**Calculated gap between filled and empty levels and maximum shift of a host atom for oxygen interstitials**

We calculated the gap between filled and empty levels and maximum shift of a host atom for 11 oxygen interstitials, using PBE in the unnamed plane-wave code, and collected the results in the table that follows.

| crystal | crystal structure | defect | gap between filled and empty levels (eV) | max. shift of a host atom (Å) |
|---|---|---|---|---|
| CaH2 | Pnma | O interstitial, cell of 49 atoms | 3.12 | 0.9 |
| ScInSiGeO7 | P1 | O interstitial, cell of 34 atoms | 2.64 | 0.9 |
| Cs4TiGeCl12 | R-3m | O interstitial, cell of 37 atoms | 2.08 | 1.1 |
| BaS2 | C2/c | O interstitial, cell of 25 atoms | 1.37 | 0.4 |
| GeO2 | P4_2/mnm | O interstitial, cell of 25 atoms | 1.33 | 0.6 |
| SiSn3C4 | P-43m | O interstitial, cell of 33 atoms | 1.16 | 0.6 |
| Ti3Se2O4 | C2 | O interstitial, cell of 28 atoms | 1.08 | 4.2 |
| Ba2TaBiO6 | Pmm2 | O interstitial, cell of 31 atoms | 0.89 | 0.8 |
| Sc4AlN5 | R-3m | O interstitial, cell of 41 atoms | 0.12 | 0.4 |
| In4As2PN | Cm | O interstitial, cell of 33 atoms | 0.02 | 0.5 |
| KBa3Ru2O9 | P6_3/mmc | O interstitial, cell of 31 atoms | 0.00 | 1.8 |

The 5 crystals that contain oxygen have a mean maximum shift of a host atom of 1.7 Å, while the others average 0.7 Å. In this table the maximum shift of a host atom and the gap between filled and empty levels don't show any clear relation to each other.